**Films with (001) faces: mean nearest-neighbour distance and surface energy**

Calculations with PET-OMat-S in UPET 0.3.1 gave the mean nearest-neighbour distance and surface energy of 14 films with (001) faces, which are listed in the table.

| crystal | crystal structure | film | mean nearest-neighbour distance (Å) | surface energy (J/m²) |
|---|---|---|---|---|
| Fe(001) | bcc | 5.6 Å | 2.4467 | 2.65 |
| GaHg(001) | P2_13 | 5.7 Å | 2.7855 | 0.18 |
| CoSb2(001) | P2_1/c | 8.8 Å | 2.4775 | 0.73 |
| CaWO4(001) | I4_1/a | 5.8 Å | 1.9276 | 0.36 |
| ZrGe(001) | rock salt | 10.8 Å | 2.6993 | 0.89 |
| RuSi(001) | P2_13 | 9.5 Å | 2.4224 | 2.10 |
| FeS2(001) | Pnnm | 8.5 Å | 2.1492 | 1.22 |
| TiAu2(001) | I4/mmm | 16.9 Å | 2.8214 | 1.57 |
| CrSi(001) | P2_13 | 4.5 Å | 2.3018 | 1.80 |
| Nb2VCN2(001) | I4/mmm | 13.4 Å | 2.1058 | 0.26 |
| IrW(001) | Pmma | 19.2 Å | 2.7229 | 2.46 |
| CaBi2(001) | Cmcm | 9.0 Å | 3.1526 | 0.43 |
| SrCoGe2O6(001) | C2/c | 7.9 Å | 1.8527 | 0.75 |
| MnSe2(001) | Pa-3 | 11.6 Å | 2.3907 | 0.58 |

In this set, the mean nearest-neighbour distance did not follow the surface energy in any clear way. The largest mean nearest-neighbour distance in the table belonged to CaBi2(001) (3.1526 Å), the smallest to SrCoGe2O6(001) (1.8527 Å).